This table gives density of states near the Fermi level and Fermi velocity for 9 crystals that contain copper. None of these values are measured. They come from PBE+D3 calculations carried out in GPAW 26.7.0. We took the structures as relaxed with PBE and did not relax them again. Keep in mind that the mean atomic mass is taken from the formula and is not an outcome of the calculations.

```
crystal	DOS within 0.2 eV of the Fermi level (states/eV per atom)	mean Fermi velocity (×10⁵ m/s)	mean atomic mass (u)
Al2Cu (antifluorite)	0.28	11.7	39.17
LiCu2 (CdI2 type)	0.29	10.1	44.68
Mg2CuAg (P4/mmm)	0.29	11.6	55.01
CuSe (NiAs type)	0.65	5.4	71.26
CuSe (wurtzite)	0.81	4.4	71.26
Zn2CuAg (P4/mmm)	0.25	12.1	75.54
Cd2CuAg (P4/mmm)	0.27	12.0	99.06
LuInCu2 (Heusler)	0.35	7.2	104.22
CuAgAu2 (P4/mmm)	0.28	11.1	141.34
```

Crystals with a higher density of states near the Fermi level mostly have a lower Fermi velocity, though this is a tendency and not a strict rule. Mg2CuAg and CuAgAu2 go against this trend. Mg2CuAg has the higher density of states near the Fermi level of the two (0.29 states/eV per atom against 0.28 states/eV per atom), yet its Fermi velocity (11.6 ×10⁵ m/s) is higher than that of CuAgAu2 (11.1 ×10⁵ m/s). Of all the crystals listed, Zn2CuAg has the highest Fermi velocity, at 12.1 ×10⁵ m/s. The lowest value belongs to CuSe (wurtzite), at 4.4 ×10⁵ m/s.